Computed effective electron mass, effective hole mass and band gap for crystals of space group Cm

Below are 13 crystals of space group Cm. The columns give their effective electron mass, effective hole mass and band gap. These values come from r2SCAN calculations in GPAW. The structures used here come from a relaxation with PBEsol. The column for mean atomic mass needs no calculation. It follows directly from the formula.

| crystal | mean atomic mass (u) | electron mass (mₑ) | hole mass (mₑ) | band gap (eV) |
|---|---|---|---|---|
| Al2PN | 24.7 | 0.31 | 0.5 | 0.79 |
| LuGa3O6 | 48.0 | 0.29 | 1.3 | 2.88 |
| Ga3In3AsP5 | 65.3 | 0.10 | 0.2 | 0.88 |
| AlGaIn4P6 | 61.8 | 0.13 | 0.2 | 1.50 |
| Ga3In3As2P4 | 68.9 | 0.08 | 0.2 | 0.80 |
| GaInP2 | 61.6 | 0.11 | 0.2 | 1.57 |
| AlGaIn2B2As6 | 66.5 | 0.31 | 0.1 | 0.45 |
| Li3AlGaInO6 | 27.4 | 0.47 | 1.2 | 4.05 |
| In4AsP3 | 78.4 | 0.06 | 0.1 | 0.80 |
| AlGa4InN6 | 42.1 | 0.19 | 0.6 | 2.07 |
| Ga6SbAs2P3 | 65.2 | 0.12 | 0.2 | 0.74 |
| Sc5AlN6 | 28.0 | 0.46 | 0.4 | 1.09 |
| Ga2InP3 | 57.9 | 0.22 | 0.3 | 1.51 |

- The largest effective electron mass belongs to Li3AlGaInO6, with 0.47 mₑ. The smallest belongs to In4AsP3, with 0.06 mₑ.
- The effective electron mass mostly falls as the mean atomic mass grows. A few crystals may break this pattern.
- Compare AlGaIn2B2As6 with GaInP2. The mean atomic mass is higher for AlGaIn2B2As6, at 66.5 u against 61.6 u. The effective electron mass of AlGaIn2B2As6, 0.31 mₑ, is nevertheless larger than that of GaInP2, 0.11 mₑ.
- AlGaIn2B2As6 and Ga6SbAs2P3 have nearly the same mean atomic mass, 66.5 u and 65.2 u. Their effective electron mass differs clearly, 0.31 mₑ against 0.12 mₑ.
- The mean effective electron mass is 0.14 mₑ for the 8 crystals that contain phosphorus. It is 0.34 mₑ for the others.